For 16 crystals that contain strontium I calculated degree of spin polarisation near the Fermi level, density of states near the Fermi level and maximum atomic spin moment with r2SCAN. The runs were done in the unnamed code, and the results are in the table. The structures had been relaxed with PBEsol beforehand. The average atomic mass column is taken from the chemical formula, not computed.

```
crystal,structure,mean atomic mass (u),degree of spin polarisation (%),DOS within 0.2 eV of the Fermi level (states/eV per atom),max. spin moment of an atom (μB)
Sr2ZrRuO6,I4/m,46.4,100.0,0.26,1.1
Sr2TiCrO6,P4/mmm,37.1,100.0,0.32,1.7
Sr2ZrRuO6,P4/mmm,46.4,100.0,0.17,1.1
Sr2RuGeO6,I4/m,44.5,99.9,0.30,1.1
Sr2NbRuO6,I4/m,46.5,99.8,0.29,0.6
SrRuO3,Imma,47.3,98.9,0.24,1.1
SrCaRu2O6,I-42m,42.6,98.5,0.27,1.1
SrRuO3,I4/mcm,47.3,94.4,0.24,1.1
SrRuS3,Imma,57.0,83.6,0.49,1.1
SrVBi2,I4/mmm,139.1,78.0,0.35,2.7
Sr2RuPbO6,P4/mmm,58.0,74.6,0.25,1.4
Sr3Fe2O5,Immm,45.5,43.9,0.25,2.9
Sr2TiFeO6,P4/mmm,37.5,24.8,0.09,3.0
SrHfFe2O6,R32,47.4,24.6,0.37,3.6
Sr2AlFeO6,P4/mmm,35.4,22.3,0.24,2.6
SrFeTeO,Cmcm,71.8,7.5,0.33,3.1
```

Degree of spin polarisation near the Fermi level and maximum atomic spin moment run against each other here: a higher degree of spin polarisation near the Fermi level mostly comes with a smaller maximum atomic spin moment. Sr2TiCrO6 and SrCaRu2O6 do not fit the tendency. The degree of spin polarisation near the Fermi level of Sr2TiCrO6 is higher (100.0 % against 98.5 %), while its maximum atomic spin moment is larger (1.7 μB against 1.1 μB). The 5 crystals that contain iron have a mean maximum atomic spin moment of 3.0 μB, the rest a mean of 1.3 μB. Of all entries, SrHfFe2O6 has the largest maximum atomic spin moment, at 3.6 μB. Sr2NbRuO6 has the smallest, at 0.6 μB.